# Table: longitudinal speeds of sound for crystals that contain indium

This table holds the longitudinal speeds of sound for 15 crystals that contain indium. None of it is measured: the numbers were computed with r2SCAN+D3(BJ), using VASP 6.6.1. The mean atomic mass is not a calculated result. It follows directly from the formula.

```
crystal	longitudinal speed of sound (km/s)	mean atomic mass (u)
AlGaIn2N4 (P-42m)	6.772	47.80
AlIn3N4 (P-43m)	6.271	53.43
AlGaIn2P4 (P3m1)	5.771	56.28
InN (wurtzite)	5.621	64.41
AlGaInAs3 (P3m1)	4.972	72.72
Al3InSb2As2 (Amm2)	4.886	73.64
AlGaIn2As4 (Pmm2)	4.759	78.25
In2AsP (P-4m2)	4.563	83.88
In3As2P (Imm2)	4.414	87.55
InAs (wurtzite)	4.169	94.87
InAs (zinc blende)	4.194	94.87
In3SbAsP (Imm2)	4.173	95.35
LaIn3 (Cu3Au type)	3.675	120.84
LuIn3 (Cu3Au type)	3.351	129.86
In2Au (antifluorite)	3.229	142.20
```

If you sort by mean atomic mass, you will see the longitudinal speed of sound fall as the mean atomic mass rises for most of the crystals, though not for every one. An exception to watch for is In3SbAsP. Its mean atomic mass of 95.35 u is above the 94.87 u of InAs (wurtzite), and still its longitudinal speed of sound (4.173 km/s) is higher than that of InAs (wurtzite) (4.169 km/s). For the 3 entries that contain nitrogen, the mean longitudinal speed of sound comes to 6.221 km/s. For all other entries it is 4.346 km/s. The longitudinal speed of sound ranges from 3.229 km/s for In2Au up to 6.772 km/s for AlGaIn2N4.